**Results for crystals of space group P-4m2 that contain carbon, lattice parameter a and longitudinal speed of sound**

With PET-OMAD-S in UPET, the lattice parameter a and longitudinal speed of sound were calculated for 10 crystals of space group P-4m2 that contain carbon. The results are listed in the table. The mean atomic mass is not a result of the calculations. It follows from the formula.

\begin{tabular}{lrrr}
\hline
crystal & a (Å) & mean atomic mass (u) & longitudinal speed of sound (km/s) \\
\hline
Si2GeC & 3.42 & 35.20 & 7.30 \\
NbSiC2 & 3.21 & 36.25 & 7.51 \\
SnC3 & 2.94 & 38.69 & 7.54 \\
SiSnC2 & 3.30 & 42.70 & 7.41 \\
LuMgAlC2 & 3.65 & 50.06 & 6.41 \\
GePbC2 & 3.44 & 75.96 & 5.27 \\
GeSn2C & 3.87 & 80.52 & 4.34 \\
GePb4C3 & 3.84 & 117.18 & 3.46 \\
GePb2C & 3.99 & 124.76 & 3.14 \\
GeSn2Pb4C & 4.35 & 143.86 & 2.73 \\
\hline
\end{tabular}

- The longitudinal speed of sound ranges from 2.73 km/s for GeSn2Pb4C to 7.54 km/s for SnC3.
- In most cases, a higher longitudinal speed of sound goes with a smaller lattice parameter a. Exceptions may occur.
- LuMgAlC2 is an exception. Its longitudinal speed of sound is higher than that of GePbC2 (6.41 km/s against 5.27 km/s). Yet its lattice parameter a, 3.65 Å, is larger than that of GePbC2, 3.44 Å.
- Of these crystals, 4 contain lead. Their mean longitudinal speed of sound is 3.65 km/s. For the others, it is 6.75 km/s.